For 18 point defects in crystals that contain copper, the outward shift of the neighbours, maximum shift of a host atom and defect formation energy were calculated with PBE, using VASP 6.6.1. The results are collected in the table that follows.

\begin{tabular}{lrrrrr}
\hline
crystal & crystal structure & defect & mean outward shift of neighbours (Å) & max. shift of a host atom (Å) & defect formation energy (eV) \\
\hline
CuAgO & Cmme & Ag vacancy, cell of 23 atoms & -0.10 & 0.10 & 0.450 \\
CsCu2I3 & Cmcm & I vacancy (4-fold site), cell of 23 atoms & -0.17 & 0.50 & 2.195 \\
TiCu4As2P2 & P4/mmm & Cu vacancy, cell of 35 atoms & -0.18 & 0.54 & 0.050 \\
GaCu6Pt & P4/mmm & Pt vacancy, cell of 31 atoms & -0.05 & 0.06 & 1.620 \\
Al10CuPt4 & I4/mmm & Al vacancy (site 2 of 3), cell of 29 atoms & 0.03 & 0.06 & 2.356 \\
Zr4CuHg & P4/mmm & Cu-on-Hg antisite, cell of 24 atoms & -0.04 & 0.07 & 0.407 \\
LiCu2P2 & I4/mmm & Cu-on-P antisite, cell of 25 atoms & 0.09 & 0.17 & 1.212 \\
Hf10CuSn7 & P-31m & Sn-on-Hf antisite (14-fold site), cell of 36 atoms & 0.02 & 0.12 & 1.292 \\
AlNiCu & P3m1 & Al-on-Ni antisite, cell of 27 atoms & 0.02 & 0.11 & -0.463 \\
CuPd & CsCl type & Pd-on-Cu antisite, cell of 32 atoms & 0.06 & 0.06 & 0.798 \\
Al4CuRh & I422 & Al vacancy, cell of 23 atoms & -0.02 & 0.19 & 1.563 \\
Al4CuRu & P4/mmm & Ru-on-Cu antisite, cell of 24 atoms & 0.00 & 0.12 & -1.541 \\
Al2Cu & C2/m & Cu-on-Al antisite (next to 6 Al and 6 Cu), cell of 36 atoms & -0.03 & 0.14 & 0.180 \\
Cu2MoSnS6 & R3 & Cu vacancy (3-fold site), cell of 29 atoms & -0.02 & 0.20 & 1.183 \\
ScCuTeO & Pmm2 & Sc vacancy, cell of 31 atoms & 0.22 & 1.15 & 5.190 \\
Cu2O & Cmme & Cu vacancy (site 2 of 2), +2.4\% biaxial strain in the (110) plane, cell of 23 atoms & -0.02 & 0.07 & -0.128 \\
YCu4Au & F-43m & Au-on-Cu antisite, cell of 24 atoms & 0.07 & 0.09 & -0.318 \\
MnAl4Cu & I422 & Cu vacancy, cell of 23 atoms & -0.05 & 0.10 & 0.861 \\
\hline
\end{tabular}

In this table, the defect formation energy and the outward shift of the neighbours show no clear relation to each other. The defect energies apply to neutral defects, with atoms exchanged with the pure elements.